# Status of the formation energy, density and volume per atom calculations for crystals that contain strontium

In this round I calculated formation energy, density and volume per atom for 11 crystals that contain strontium using SIESTA 5.4.2 with AM05, and I list the values here. The column of mean atomic mass is derived from the formula of each crystal rather than calculated.

| crystal | formation energy (eV/atom) | density (g/cm³) | mean atomic mass (u) | volume per atom (Å³) |
|---|---|---|---|---|
| Sr2Hf2Pb2Bi (Cc) | -0.2774 | 9.28 | 165.09 | 29.6 |
| Sr2Hf2Pb2As (Cc) | -0.4498 | 8.69 | 145.93 | 27.9 |
| SrCaCd4Sb4 (C2/m) | -0.4477 | 6.17 | 106.44 | 28.6 |
| SrCuO2 (P4/mmm) | -1.8479 | 5.81 | 45.79 | 13.1 |
| SrGeN2 (P4/nmm) | -0.5821 | 5.52 | 47.07 | 14.2 |
| SrTiN2 (P4/nmm) | -1.6579 | 4.73 | 40.88 | 14.4 |
| SrLi2Nb2O7 (I4/mmm) | -2.7315 | 4.65 | 33.28 | 11.9 |
| SrCd2S3 (Cmmm) | -0.9175 | 4.45 | 68.10 | 25.4 |
| Cs5Sr2Sb3 (I4/mmm) | -0.7242 | 4.17 | 120.51 | 48.0 |
| SrScCuS3 (Cmcm) | -1.7010 | 4.13 | 48.72 | 19.6 |
| SrMgH4 (P4/mmm) | -0.2886 | 2.58 | 19.33 | 12.5 |

Cs5Sr2Sb3 comes out with the largest volume per atom in the table, 48.0 Å³, while the smallest volume per atom, 11.9 Å³, belongs to SrLi2Nb2O7. As far as I can see, the mean atomic mass tends to follow the volume per atom: where the volume per atom is larger, the mean atomic mass is usually higher too. I note an exception in SrCaCd4Sb4 compared with Sr2Hf2Pb2As: its volume per atom is larger (28.6 Å³ versus 27.9 Å³), while its mean atomic mass is lower (106.44 u versus 145.93 u).